### Results for crystals of space group P4/nmm: basal-plane product of resistivity and mean free path and Young's modulus

The basal-plane product of resistivity and mean free path and Young's modulus given here for 9 crystals of space group P4/nmm were obtained by calculation, with r2SCAN as the method and the unnamed code as the code.

| crystal | basal-plane product of resistivity and mean free path (×10⁻¹⁶ Ω m²) | Young's modulus (GPa) |
|---|---|---|
| TaNbN | 7.1 | 300.66 |
| VSiGe | 11.3 | 290.27 |
| TaRuGe | 11.4 | 189.02 |
| HfNbN | 12.1 | 304.43 |
| LaRuC | 14.1 | 79.33 |
| TiRuGe | 20.2 | 155.59 |
| RuSiGe | 26.6 | 228.05 |
| LaGaRu | 37.4 | 70.79 |
| WSiGe | 56.2 | 417.88 |

The basal-plane product of resistivity and mean free path gives little indication of the Young's modulus here, since the two do not follow each other in any clear way. Averaged over the 3 crystals that contain silicon, the basal-plane product of resistivity and mean free path is 31.4 ×10⁻¹⁶ Ω m². For the rest of the table the mean is 17.1 ×10⁻¹⁶ Ω m². Among all entries, WSiGe shows the largest basal-plane product of resistivity and mean free path and TaNbN the smallest basal-plane product of resistivity and mean free path, with values of 56.2 ×10⁻¹⁶ Ω m² and 7.1 ×10⁻¹⁶ Ω m² respectively.